### Band gap, ionisation energy and electron affinity, computed for films that contain aluminium

The table lists band gap, ionisation energy and electron affinity for 7 films that contain aluminium. All values were calculated at the optB88-vdW level with VASP. Before the property calculations, each structure was relaxed with PBEsol.

```
crystal             crystal structure                    film  band gap (eV)  ionisation energy (eV)  electron affinity (eV)
Al3B5Sb2N10(11-20)                  –  7 Å, Sb at the surface           2.09                     5.1                    3.04
Al2CO(11-20)                    P-6m2                   5.2 Å           1.67                     5.0                    3.37
AlBN2(010)                         Cm                   4.1 Å           1.30                     5.1                    3.83
Al2In3SbAs4(010)                   Cm                   8.5 Å           1.06                     5.2                    4.16
GaAlAs2(11-20)                    R3m                  16.0 Å           0.96                     5.3                    4.36
AlGa2As3(010)                    Imm2                  18.1 Å           0.89                     5.3                    4.38
GaAlN2(110)                    P4/mmm                  16.6 Å           0.79                     4.6                    3.80
```

A larger electron affinity mostly goes with a higher ionisation energy. The tendency does not hold for GaAlN2(110) compared with Al3B5Sb2N10(11-20). Although GaAlN2(110) has the larger electron affinity (3.80 eV, against 3.04 eV for Al3B5Sb2N10(11-20)), its ionisation energy of 4.6 eV is lower than the 5.1 eV of Al3B5Sb2N10(11-20). Electron affinity: maximum 4.38 eV for AlGa2As3(010), minimum 3.04 eV for Al3B5Sb2N10(11-20). For the 3 entries that contain arsenic, the mean electron affinity is 4.30 eV. It is 3.51 eV for all other entries.